This memo reports the ionisation energy, electron affinity and band gap of 15 films that contain sulfur. All values were calculated with PBEsol using GPAW. Prior to these calculations, all structures were relaxed with r2SCAN.

\begin{tabular}{lrrrrr}
\hline
crystal & crystal structure & film & ionisation energy (eV) & electron affinity (eV) & band gap (eV) \\
\hline
Hg2TeS(11-20) & R3m & 6.6 Å & 5.22 & 4.414 & 0.807 \\
Hg2SeS(11-20) & P3m1 & 8.5 Å & 5.50 & 4.639 & 0.856 \\
SnS2(001) & Fd-3m & 10.4 Å & 5.82 & 4.963 & 0.858 \\
InTlS2(100) & I4/mcm & 15.5 Å & 5.77 & 4.836 & 0.931 \\
Pb2TeS(11-20) & R-3m & 8.9 Å & 4.70 & 3.589 & 1.109 \\
Cd3TeSeS(100) & Imm2 & 8.7 Å & 5.48 & 4.281 & 1.201 \\
Cd3SeS2(010) & Imm2 & 12.6 Å & 5.85 & 4.624 & 1.230 \\
PbSnS2(010) & Amm2 & 4.1 Å & 4.88 & 3.568 & 1.315 \\
Pb3Se2S(010) & Immm & 6.0 Å & 4.48 & 3.103 & 1.382 \\
Hg3TeS2(11-20) & P3m1 & 4.4 Å & 5.32 & 3.921 & 1.403 \\
Zn2BeTeS2(010) & Imm2 & 7.8 Å & 4.90 & 3.242 & 1.659 \\
Zn2CdS3(100) & Cmc2\_1 & 11.9 Å & 6.29 & 4.142 & 2.150 \\
Zn2BeSe2S(11-20) & P3m1 & 9.5 Å & 5.78 & 3.418 & 2.360 \\
Cd4TeSeS2(010) & Cm & 4.3 Å & 5.92 & 3.480 & 2.443 \\
Zn2BeS3(11-20) & P3m1 & 7.3 Å & 6.27 & 3.272 & 2.994 \\
\hline
\end{tabular}

Of the crystals in the table, Zn2BeS3(11-20) has the largest band gap, at 2.994 eV, and Hg2TeS(11-20) has the smallest, at 0.807 eV. As a rule, though not without exceptions, the crystals with the larger electron affinity are those with the smaller band gap. One exception is Cd4TeSeS2(010), compared with Pb3Se2S(010). Although the electron affinity of Cd4TeSeS2(010) is larger (3.480 eV against 3.103 eV), its band gap (2.443 eV) is larger than that of Pb3Se2S(010) (1.382 eV). The comparison of InTlS2(100) with Hg2TeS(11-20) also runs counter to the tendency, since InTlS2(100) has a larger electron affinity than Hg2TeS(11-20), 4.836 eV against 4.414 eV, but its band gap of 0.931 eV is larger than the 0.807 eV found for Hg2TeS(11-20).